## Computed volume per atom and maximum zone-centre phonon frequency without LO shift across crystals that contain antimony

For 16 crystals that contain antimony, the volume per atom and maximum zone-centre phonon frequency without LO shift were calculated with SevenNet-l3i5 using SevenNet 0.13.0, and the table gives the results.

```json
[
  {"crystal": "Ga4SbN3", "structure": "Amm2", "volume per atom (Å³)": 16.5, "max. phonon at Γ, no LO shift (cm⁻¹)": 436},
  {"crystal": "K2TaSbO6", "structure": "Fm-3m", "volume per atom (Å³)": 13.0, "max. phonon at Γ, no LO shift (cm⁻¹)": 850},
  {"crystal": "AlInSbN", "structure": "R3m", "volume per atom (Å³)": 22.3, "max. phonon at Γ, no LO shift (cm⁻¹)": 601},
  {"crystal": "TaSbO4", "structure": "Cmmm", "volume per atom (Å³)": 13.9, "max. phonon at Γ, no LO shift (cm⁻¹)": 704},
  {"crystal": "K3SbO3", "structure": "I-43m", "volume per atom (Å³)": 22.5, "max. phonon at Γ, no LO shift (cm⁻¹)": 615},
  {"crystal": "Mn3Ni3SbP2", "structure": "P-6", "volume per atom (Å³)": 12.6, "max. phonon at Γ, no LO shift (cm⁻¹)": 403},
  {"crystal": "TaOsSb2O8", "structure": "I-4", "volume per atom (Å³)": 13.3, "max. phonon at Γ, no LO shift (cm⁻¹)": 799},
  {"crystal": "Al3GaSb2As2", "structure": "Pmm2", "volume per atom (Å³)": 27.1, "max. phonon at Γ, no LO shift (cm⁻¹)": 337},
  {"crystal": "Li5SbO5", "structure": "C2/m", "volume per atom (Å³)": 10.1, "max. phonon at Γ, no LO shift (cm⁻¹)": 674},
  {"crystal": "Th5Sb3", "structure": "P6_3/mcm", "volume per atom (Å³)": 29.9, "max. phonon at Γ, no LO shift (cm⁻¹)": 138},
  {"crystal": "GaBSbAs", "structure": "R3m", "volume per atom (Å³)": 20.8, "max. phonon at Γ, no LO shift (cm⁻¹)": 555},
  {"crystal": "Zn3AuSbO6", "structure": "R-3c", "volume per atom (Å³)": 13.2, "max. phonon at Γ, no LO shift (cm⁻¹)": 689},
  {"crystal": "Sc2Ga2SbN5", "structure": "I-4m2", "volume per atom (Å³)": 14.1, "max. phonon at Γ, no LO shift (cm⁻¹)": 578},
  {"crystal": "In6SbAs2P3", "structure": "P-4m2", "volume per atom (Å³)": 29.1, "max. phonon at Γ, no LO shift (cm⁻¹)": 318},
  {"crystal": "TaPb2SbS6", "structure": "C2/m", "volume per atom (Å³)": 25.0, "max. phonon at Γ, no LO shift (cm⁻¹)": 378},
  {"crystal": "Ag3Pt3SnSb", "structure": "Pmm2", "volume per atom (Å³)": 18.5, "max. phonon at Γ, no LO shift (cm⁻¹)": 168}
]
```

- In most pairs, the crystal with the higher maximum zone-centre phonon frequency without LO shift has the smaller volume per atom.
- The tendency fails for K3SbO3 and Mn3Ni3SbP2. Although K3SbO3 has the higher maximum zone-centre phonon frequency without LO shift, 615 cm⁻¹ against 403 cm⁻¹, its volume per atom of 22.5 Å³ is larger than the 12.6 Å³ of Mn3Ni3SbP2.
- Likewise, the maximum zone-centre phonon frequency without LO shift of AlInSbN is higher than that of Ga4SbN3, 601 cm⁻¹ against 436 cm⁻¹, yet the volume per atom of AlInSbN is larger, 22.3 Å³ against 16.5 Å³.
- Th5Sb3 has the largest volume per atom, 29.9 Å³, while Li5SbO5 has the smallest, 10.1 Å³.